For 7 crystals of space group Cm, we calculated band gaps with LDA, using GPAW. The results are given in the following table. Before these calculations, all structures were relaxed with r2SCAN. Unlike the other columns, the mean atomic mass is taken from the formula and not from the calculations. Not every crystal considered here is necessarily one that can be made. The calculations do not decide this, and some of the structures exist only on paper.

```
crystal      band gap (eV)  mean atomic mass (u)
GeSn4Pb7               0.0                   166
Ga2InSb2As             0.0                    95
Al2GaAuSb4             0.0                   101
CdGe2SnN4              0.2                    54
Al4GaB3As8             0.5                    51
AlGaIn3AsP4            0.7                    64
Ga5InP6                1.2                    54
```

- The mean band gap is 0.2 eV for the crystals outside the group of 3 that contain indium, and 0.6 eV within that group.
- There is a general tendency for the mean atomic mass to be lower in crystals whose band gap is larger.
- An exception is found in AlGaIn3AsP4 and CdGe2SnN4. The band gap is 0.7 eV for AlGaIn3AsP4 and 0.2 eV for CdGe2SnN4, so AlGaIn3AsP4 has the larger band gap, while its mean atomic mass, 64 u, is higher than that of CdGe2SnN4, 54 u.